## Table of crystals that contain calcium with bulk modulus, mean nearest-neighbour distance, longitudinal speed of sound and Young's modulus

This table covers 18 crystals that contain calcium. It shows the bulk modulus, mean nearest-neighbour distance, longitudinal speed of sound and Young's modulus of each. The values were computed with PET-MAD-S 1.6, using UPET 0.3.1.

```
crystal              bulk modulus (GPa)  mean nearest-neighbour distance (Å)  longitudinal speed of sound (km/s)  Young's modulus (GPa)
CaBe2N2 (P-3m1)                     158                                 1.87                                10.6                  330.5
CaBeS4 (P2_1/c)                      66                                 2.26                                 6.2                   67.9
Ca2Mg4AsN3 (Cm)                      82                                 2.26                                 6.9                  126.9
Ca3Zr2HfN6 (C2/m)                   169                                 2.30                                 7.6                  316.7
Ca3Hf3Ge2C2 (P-4m2)                  94                                 2.45                                 5.0                  151.3
CaPb3F8 (Pm-3m)                      75                                 2.45                                 4.1                   75.8
Ca2Mg4As3N (Cm)                      50                                 2.48                                 5.4                   83.9
CaZn2Cu3 (Cmmm)                      82                                 2.58                                 4.6                   99.7
CaZn2SbP (Pmmm)                      56                                 2.60                                 4.4                   69.7
Ca2Li2SbAs (Pmm2)                    40                                 2.73                                 4.7                   63.8
CaAl2 (P6/mmm)                       47                                 2.86                                 6.5                   91.7
CaLa2Se4 (I-42d)                     55                                 2.99                                 4.1                   74.9
CaPd (CsCl type)                     63                                 3.03                                 4.1                   63.6
Ca3LaSn2 (P-3m1)                     42                                 3.27                                 4.1                   64.5
CaCd (CsCl type)                     35                                 3.30                                 3.7                   50.5
Ca2Sn5Pb (Pmmm)                      44                                 3.34                                 3.1                   40.3
Sr3CaHg2Sn2 (P-4m2)                  39                                 3.41                                 3.6                   73.6
Ca3La3Pb2 (R-3m)                     36                                 3.56                                 3.2                   47.2
```

The mean nearest-neighbour distance mostly falls as the longitudinal speed of sound grows. A few crystals may break this pattern. Compare CaAl2 with CaPb3F8. The longitudinal speed of sound is higher for CaAl2, at 6.5 km/s against 4.1 km/s. The mean nearest-neighbour distance of CaAl2, 2.86 Å, is nevertheless larger than that of CaPb3F8, 2.45 Å. Of all crystals here, Ca3La3Pb2 has the largest mean nearest-neighbour distance. Its value is 3.56 Å. The smallest mean nearest-neighbour distance is that of CaBe2N2, at 1.87 Å.